Lattice parameter a and band gap of crystals of space group P4/nmm that contain bismuth

The table gives calculated values of the lattice parameter a and band gap for 9 crystals of space group P4/nmm that contain bismuth. The calculations were done in CP2K with LDA. The mean atomic mass is included for comparison. It is found from the formula rather than from the calculations.

```
crystal,a (Å),mean atomic mass (u),band gap (eV)
BiOF,3.7224,81.33,2.96
BiIO,3.9733,117.29,1.40
LaBiS2O,3.9938,85.60,0.73
InBi,4.8398,161.90,0.00
KMgBi,4.8116,90.79,0.55
BiBrO,3.9162,101.63,1.95
NiBBiN,3.5943,73.12,0.00
BiClO,3.8807,86.81,2.40
RbMnBi,4.6986,116.46,0.00
```

The mean atomic mass and the lattice parameter a seem to follow each other: in most cases, a crystal with a higher mean atomic mass also has a larger lattice parameter a. BiIO departs from this tendency: its mean atomic mass is higher than that of KMgBi (117.29 u against 90.79 u), yet its lattice parameter a is smaller (3.9733 Å against 4.8116 Å). The same kind of deviation appears for BiBrO and LaBiS2O. The mean atomic mass of BiBrO is higher (101.63 u against 85.60 u), while its lattice parameter a, 3.9162 Å, is smaller than the value of 3.9938 Å for LaBiS2O. The series BiClO 3.8807 Å, BiBrO 3.9162 Å, BiIO 3.9733 Å changes only one element, which moves down a group of the periodic table. The lattice parameter a increases at each step. Measured band gaps are usually larger than the ones calculated with LDA.